**Density of states near the Fermi level and change in volume per atom, computed for point defects in crystals that contain silicon**

The table lists density of states near the Fermi level and change in volume per atom for 9 point defects in crystals that contain silicon. All values were calculated at the HSE12s level with the unnamed code.

| crystal | crystal structure | defect | DOS within 0.4 eV of the Fermi level (states/eV per atom) | change in volume (%) |
|---|---|---|---|---|
| Ta2Si | I4/mcm | Hf-doped, cell of 24 atoms | 0.4 | 0.875 |
| Zr2PtIr3Si4 | P-4m2 | Hf-doped, cell of 30 atoms | 0.3 | -0.117 |
| CuRh2Si | Heusler | Zn-doped, cell of 32 atoms | 0.2 | 0.331 |
| ZrCo2Si2 | I4/mmm | Na-doped, cell of 25 atoms | 0.3 | 1.055 |
| HfNi2Si2 | I4/mmm | W-doped, cell of 45 atoms | 0.3 | -1.129 |
| Nb3Si | Pm-3n | As-doped, cell of 32 atoms | 0.9 | 0.177 |
| Y5Si3 | P6_3/mcm | Al-doped, cell of 32 atoms | 0.5 | 1.058 |
| RuSi | CsCl type | Ag-doped, cell of 32 atoms | 0.2 | 1.861 |
| ZrNi2Si2 | I4/mmm | Cu-doped, cell of 25 atoms | 0.3 | 0.641 |

Among the crystals listed, change in volume per atom is largest for Ag-doped RuSi and smallest for W-doped HfNi2Si2, with 1.861 % and -1.129 % respectively. The values of change in volume per atom give no clear indication of density of states near the Fermi level here.